Effective hole mass and minimum direct gap calculated for crystals of three elements

For 11 crystals of three elements, we calculated the effective hole mass and minimum direct gap with optB88-vdW, using CP2K. The results are collected in the table below. The calculations start from structures that had been relaxed with r2SCAN. Only the mean atomic mass is not a computed quantity here, as it is determined by the formula.

```
crystal	structure	hole mass (mₑ)	mean atomic mass (u)	minimum direct gap (eV)
ZrSiC2	P6_3mc	0.7	35.8	0.92
Ga2InP3	P3m1	0.2	57.9	0.81
K3Sb2Cl9	P321	0.9	48.6	2.67
Al5GaP6	Cm	0.3	32.5	2.11
TiSiC2	P6_3mc	1.7	25.0	1.07
TiSi3O8	P3m1	1.5	21.7	4.29
Mg4Zn3O7	R-3m	1.3	29.0	2.07
HfSnS4	Imma	0.7	70.9	0.41
GeC3O8	C2	2.1	19.7	4.45
Si7SnC8	Cm	0.7	25.7	1.89
CdSnO2	P2_1/m	0.9	65.8	1.15
```

Among these crystals, GeC3O8 has the largest minimum direct gap, 4.45 eV, and HfSnS4 the smallest, 0.41 eV. In general, the minimum direct gap is smaller where the mean atomic mass is higher, with some exceptions. Compared with TiSiC2, K3Sb2Cl9 has a higher mean atomic mass (48.6 u versus 25.0 u) but a minimum direct gap that is larger (2.67 eV versus 1.07 eV), contrary to the general tendency. Averaged over the 4 crystals that contain oxygen, the minimum direct gap is 2.99 eV. For the remaining crystals, the average is 1.41 eV.